This table gives calculated values, not measured ones: the work function and density of states near the Fermi level of 15 films with (100) faces, obtained with optB88-vdW in CP2K. The crystal structures come from a prior relaxation with r2SCAN.

```
crystal	crystal structure	film	work function (eV)	DOS within 0.2 eV of the Fermi level (states/eV per atom)
PtRu(100)	Pmn2_1	8.2 Å	5.231	1.458
Nb8Au(100)	I4/mmm	9.7 Å	4.027	1.286
Ta8Pt(100)	I4/mmm	14.4 Å	4.237	0.933
W5Mo(100)	C2/m	18.9 Å	4.444	0.743
Nb2Mo3(100)	C2/m	13.0 Å	4.335	0.739
Sr2AlPd2(100)	Fdd2	7.7 Å	3.032	0.715
SrPd2Ge2(100)	I4/mmm	4.4 Å	3.780	0.712
TiTa2Si2(100)	P4/mbm	13.2 Å	4.489	0.618
Nb2C(100)	Pnma	16.3 Å	3.459	0.583
NbWSi2Ge2(100)	C2/m	8.1 Å	4.428	0.558
WSiGe(100)	I4mm	4.9 Å	4.827	0.478
TaWN2(100)	Imm2	7.2 Å	4.823	0.455
SrCu2Sb2(100)	P4/nmm	4.5 Å	4.002	0.428
RuB2(100)	Pmmn	7.1 Å	5.115	0.313
NiSi(100)	Pmmn	17.7 Å	4.869	0.306
```

The highest density of states near the Fermi level belongs to PtRu(100) (1.458 states/eV per atom), the lowest to NiSi(100) (0.306 states/eV per atom). Sorting by work function leaves the density of states near the Fermi level without a recognizable pattern.